The volume per atom, minimum direct gap and density given below for 7 crystals of space group P4/nmm come from calculations with r2SCAN+D3(BJ) in VASP. The mean atomic mass is not a result of the calculations but follows directly from the formula.

```
crystal,volume per atom (Å³),mean atomic mass (u),minimum direct gap (eV),density (g/cm³)
Bi2Se2O,23.855,118.4,1.0,8.24
SrPbF4,15.900,61.8,4.7,6.45
BaCuTeF,22.539,86.9,1.2,6.40
SrBiS2F,22.577,75.9,1.0,5.59
SrPbBr4,31.963,102.4,3.3,5.32
MgSnO2,14.339,43.8,2.0,5.07
SrPbCl4,27.096,72.8,4.0,4.46
```

The volume per atom tends to follow the mean atomic mass, being larger for most crystals whose mean atomic mass is higher. A counterexample is BaCuTeF, whose mean atomic mass (86.9 u) is higher than that of SrPbCl4 (72.8 u) but whose volume per atom (22.539 Å³) is smaller than the value for SrPbCl4 (27.096 Å³). SrPbBr4 stands out with the largest volume per atom, 31.963 Å³, whereas the smallest value, 14.339 Å³, is found for MgSnO2.